**Crystals that contain arsenic compared by bulk modulus and longitudinal speed of sound**

None of the values in this table are measured. The bulk modulus and longitudinal speed of sound of these 14 crystals that contain arsenic come from MACE-MPA-0 calculations carried out in MACE 0.3.16.

\begin{tabular}{lrrr}
\hline
crystal & structure & bulk modulus (GPa) & longitudinal speed of sound (km/s) \\
\hline
K5Sr2As3 & I4/mmm & 18.12 & 3.419 \\
Al2Ga3InSb4As2 & C2 & 47.91 & 3.373 \\
AlIn4Sb2As3 & R3m & 48.29 & 3.834 \\
Al3Sb2As & Cmcm & 57.39 & 4.063 \\
AlIn2As3 & Pm & 58.76 & 4.323 \\
CuGeAsS & R3m & 61.32 & 4.438 \\
Eu3Zn6AsP5 & P31m & 64.59 & 4.354 \\
Zn3AsP & Cmme & 69.91 & 4.249 \\
Sc2ZrAs2Se2 & Pmmm & 75.77 & 5.176 \\
Al2Ga5As5P2 & R3m & 76.01 & 5.367 \\
Al4SbAsP2 & R3m & 79.39 & 6.172 \\
Al4GaAs5 & Cm & 80.96 & 5.710 \\
RuAsP & Pmn2\_1 & 181.30 & 6.761 \\
VWAs2 & P-3m1 & 197.56 & 5.891 \\
\hline
\end{tabular}

In most cases, going to a crystal with a higher longitudinal speed of sound also brings a higher bulk modulus. A counterexample is CuGeAsS, which has a higher longitudinal speed of sound than Zn3AsP (4.438 km/s against 4.249 km/s) and still a bulk modulus that is lower (61.32 GPa against 69.91 GPa). Of all the crystals listed, VWAs2 has the highest bulk modulus (197.56 GPa) and K5Sr2As3 the lowest (18.12 GPa).